# Computed degree of spin polarisation near the Fermi level, density of states near the Fermi level and formation energy of selected crystals that contain iron

The calculations used PBE as implemented in GPAW. They were carried out for 9 crystals that contain iron. The table gives the resulting degree of spin polarisation near the Fermi level, density of states near the Fermi level and formation energy. The column of mean atomic mass was not calculated. It is derived from each formula.

```
crystal    structure  degree of spin polarisation (%)  DOS within 0.2 eV of the Fermi level (states/eV per atom)  mean atomic mass (u)  formation energy (eV/atom)
Fe2NiPt         Cmmm                            46.63                                                       0.63                  91.4                       -0.13
FeCo2Ni         P4mm                            60.15                                                       0.85                  58.1                       -0.01
Fe3Co3Ni4       P4mm                            56.56                                                       0.81                  57.9                       -0.03
La2FeBiO6      P-6m2                             1.74                                                       0.29                  63.9                       -2.27
ZnFe6Sn         P2/m                            33.31                                                       0.71                  64.9                        0.19
FePdB2          Amm2                            15.65                                                       0.39                  46.0                       -0.10
Ga2FeCo       Pmc2_1                            50.06                                                       0.82                  63.6                       -0.10
Fe5Pd          P-3m1                            58.81                                                       1.01                  64.3                        0.11
MnFe2Pt3        P2/m                            20.47                                                       0.64                 125.3                       -0.24
```

The highest degree of spin polarisation near the Fermi level in the table belongs to FeCo2Ni, with 60.15 %. The lowest belongs to La2FeBiO6, with 1.74 %. In most pairs of crystals, the one with the higher density of states near the Fermi level also has the higher degree of spin polarisation near the Fermi level. ZnFe6Sn and Fe2NiPt go against this tendency. ZnFe6Sn has the higher density of states near the Fermi level, 0.71 states/eV per atom against 0.63 states/eV per atom. Yet its degree of spin polarisation near the Fermi level is lower, 33.31 % against 46.63 %. A similar density of states near the Fermi level does not imply a similar degree of spin polarisation near the Fermi level. Fe2NiPt has 0.63 states/eV per atom and MnFe2Pt3 has 0.64 states/eV per atom. The degrees of spin polarisation near the Fermi level are 46.63 % and 20.47 %. The 3 crystals that contain cobalt have a mean degree of spin polarisation near the Fermi level of 55.59 %. The others have a mean of 29.44 %.